For 14 crystals of two elements, I calculated the volume per atom and maximum zone-centre phonon frequency without LO shift with optPBE-vdW, using VASP. The values are collected below. Note that the mean atomic mass column comes from the chemical formula, not from the calculations.

| crystal | volume per atom (Å³) | mean atomic mass (u) | max. phonon at Γ, no LO shift (cm⁻¹) |
|---|---|---|---|
| BN (wurtzite) | 6.0 | 12 | 1113.0 |
| AlS (P6_3/mmc) | 22.6 | 30 | 486.3 |
| Mn2Al (I4/mmm) | 11.6 | 46 | 368.2 |
| ZrN (rock salt) | 12.2 | 53 | 475.6 |
| Ge3C (P-4m2) | 17.7 | 57 | 526.3 |
| SnS2 (Fd-3m) | 24.4 | 61 | 301.7 |
| GaAs (zinc blende) | 24.1 | 72 | 248.8 |
| NbSe2 (R3m) | 23.2 | 84 | 267.8 |
| PbS2 (Fd-3m) | 27.3 | 90 | 255.5 |
| HgF (I4/mmm) | 19.8 | 110 | 321.9 |
| NbTe2 (R3m) | 28.2 | 116 | 223.2 |
| VW (Fd-3m) | 14.9 | 117 | 279.0 |
| NbW (Fd-3m) | 17.0 | 138 | 243.7 |
| TaW (Fd-3m) | 17.1 | 182 | 190.1 |

On the whole, the maximum zone-centre phonon frequency without LO shift runs against the mean atomic mass: where the mean atomic mass is higher, the maximum zone-centre phonon frequency without LO shift is usually lower. Compare HgF with GaAs. The mean atomic mass is 110 u for HgF and 72 u for GaAs, so it is higher for HgF, yet the maximum zone-centre phonon frequency without LO shift of HgF, 321.9 cm⁻¹, is higher than the 248.8 cm⁻¹ of GaAs.